# Minimum direct gaps for a set of crystals of three elements

This table summarises the minimum direct gaps of 11 crystals of three elements. The values are not measured but were calculated with HSE06 in the unnamed code. The geometries were not optimised in this step, having previously been relaxed with r2SCAN. Of the quantities listed, only the mean atomic mass is independent of the calculations, since it is fixed by the formula.

| crystal | minimum direct gap (eV) | mean atomic mass (u) |
|---|---|---|
| ReTeS (F-43m) | 1.158 | 115 |
| AlIn2Sb3 (Imm2) | 0.908 | 104 |
| AlIn2As3 (Imm2) | 1.098 | 80 |
| Hf3SnO8 (Cmmm) | 3.726 | 65 |
| ZrHf3O8 (Cmmm) | 5.111 | 63 |
| ZnSnP2 (I-42d) | 1.678 | 62 |
| AlIn2P3 (Imm2) | 2.135 | 58 |
| RbReO4 (I4_1/a) | 5.820 | 56 |
| ZnSnN2 (I-42d) | 1.180 | 53 |
| KIO3 (P6_3) | 5.916 | 43 |
| SiGe2C3 (P3m1) | 4.213 | 35 |

A higher mean atomic mass is, for the most part, accompanied by a smaller minimum direct gap. ZrHf3O8 departs from this tendency. Its mean atomic mass is higher than that of ZnSnN2 (63 u against 53 u), yet its minimum direct gap is larger (5.111 eV against 1.180 eV). For ZrHf3O8 and ZnSnP2 the mean atomic mass is practically the same (63 u and 62 u), whereas the minimum direct gap is not (5.111 eV and 1.678 eV).